**Calculated band gaps for crystals with the wurtzite structure**

I ran PBEsol calculations in GPAW 26.7.0 for 17 crystals with the wurtzite structure, and the table gives their band gaps. I took the structures from an earlier relaxation with r2SCAN. Unlike the other columns, the mean atomic mass follows from the formula alone and needs no calculation. As a rule, PBEsol gives band gaps smaller than those found by measurement.

| crystal | band gap (eV) | mean atomic mass (u) |
|---|---|---|
| InN | 0.000 | 64.4 |
| GaSb | 0.000 | 95.7 |
| GeSn | 0.000 | 95.7 |
| PtSi | 0.000 | 111.6 |
| CdO | 0.000 | 64.2 |
| GaAs | 0.450 | 72.3 |
| BP | 1.002 | 20.9 |
| BAs | 1.140 | 42.9 |
| ZnSe | 1.238 | 72.2 |
| AlP | 1.875 | 29.0 |
| GaN | 1.940 | 41.9 |
| ZnS | 2.067 | 48.7 |
| SiC | 2.191 | 20.0 |
| MgS | 3.215 | 28.2 |
| AlN | 4.132 | 20.5 |
| BN | 5.262 | 12.4 |
| BeO | 7.503 | 12.5 |

Crystals with a larger band gap mostly have a lower mean atomic mass. The tendency does not hold for ZnS and BP. With 2.067 eV against 1.002 eV, ZnS has the larger band gap, but its mean atomic mass, 48.7 u, is higher than that of BP, 20.9 u. GaAs and CdO likewise do not follow the tendency. With 0.450 eV against 0.000 eV, GaAs has the larger band gap, while its mean atomic mass, 72.3 u, is higher than the 64.2 u of CdO. Along BN 5.262 eV, AlN 4.132 eV, GaN 1.940 eV, InN 0.000 eV, where one element moves down its group, the band gap falls step by step.